Table of change in volume per atom and distance to the site's neighbours for point defects in crystals that contain sulfur

The table below lists the change in volume per atom and distance to the site's neighbours of 13 point defects in crystals that contain sulfur. All values were calculated with SevenNet-l3i5+D3(BJ) in SevenNet.

```json
[
  {"crystal": "GaIn3Se2S2", "crystal structure": "Pm", "defect": "25% Br", "change in volume (%)": 0.87, "mean distance to neighbours (Å)": 2.810},
  {"crystal": "Mo2TeS3", "crystal structure": "P3m1", "defect": "Bi-doped, cell of 24 atoms", "change in volume (%)": 0.57, "mean distance to neighbours (Å)": 3.095},
  {"crystal": "Zn2TeS", "crystal structure": "R3m", "defect": "25% Ga", "change in volume (%)": 4.45, "mean distance to neighbours (Å)": 2.570},
  {"crystal": "MnCd2S3", "crystal structure": "P3m1", "defect": "12.5% In", "change in volume (%)": -0.16, "mean distance to neighbours (Å)": 2.494},
  {"crystal": "CdHgS2", "crystal structure": "P-4m2", "defect": "Zn-doped, cell of 32 atoms", "change in volume (%)": -1.72, "mean distance to neighbours (Å)": 2.350},
  {"crystal": "WMoSe2S2", "crystal structure": "Pm", "defect": "12.5% Re", "change in volume (%)": 0.27, "mean distance to neighbours (Å)": 2.455},
  {"crystal": "ZnS", "crystal structure": "P6_3mc", "defect": "4.17% Hg", "change in volume (%)": 1.21, "mean distance to neighbours (Å)": 2.507},
  {"crystal": "HfS2", "crystal structure": "CdI2 type", "defect": "P-doped, −1% biaxial strain in the (0001) plane, cell of 27 atoms", "change in volume (%)": -0.15, "mean distance to neighbours (Å)": 2.529},
  {"crystal": "Ga3InS4", "crystal structure": "P3m1", "defect": "16.7% Ge", "change in volume (%)": 0.16, "mean distance to neighbours (Å)": 2.439},
  {"crystal": "In4Se3S", "crystal structure": "P3m1", "defect": "16.7% Br", "change in volume (%)": 0.70, "mean distance to neighbours (Å)": 2.929},
  {"crystal": "CdS", "crystal structure": "wurtzite", "defect": "5.56% Ti", "change in volume (%)": -1.04, "mean distance to neighbours (Å)": 2.355},
  {"crystal": "Mg3Se2S", "crystal structure": "I-4m2", "defect": "10% Sb", "change in volume (%)": 1.73, "mean distance to neighbours (Å)": 2.681},
  {"crystal": "MoSeS", "crystal structure": "Cm", "defect": "Cr-doped, cell of 24 atoms", "change in volume (%)": -0.48, "mean distance to neighbours (Å)": 2.404}
]
```

Bi-doped Mo2TeS3 has the largest distance to the site's neighbours in the table (3.095 Å), and Zn-doped CdHgS2 the smallest (2.350 Å). Crystals with a larger change in volume per atom mostly have a larger distance to the site's neighbours as well, though this is a tendency and not a strict rule. The trend does not hold for Zn2TeS with 25% Ga and Bi-doped Mo2TeS3. The change in volume per atom is 4.45 % for Zn2TeS with 25% Ga and 0.57 % for Bi-doped Mo2TeS3, while the distance to the site's neighbours is 2.570 Å and 3.095 Å respectively, so the distance to the site's neighbours of Zn2TeS with 25% Ga is smaller. WMoSe2S2 with 12.5% Re and P-doped HfS2 do not follow the tendency either. Although the change in volume per atom of WMoSe2S2 with 12.5% Re is larger (0.27 % versus −0.15 %), WMoSe2S2 with 12.5% Re has a distance to the site's neighbours that is smaller than that of P-doped HfS2, 2.455 Å versus 2.529 Å. If we separate out the 3 crystals that contain cadmium, their mean distance to the site's neighbours comes to 2.400 Å, against 2.642 Å for the rest.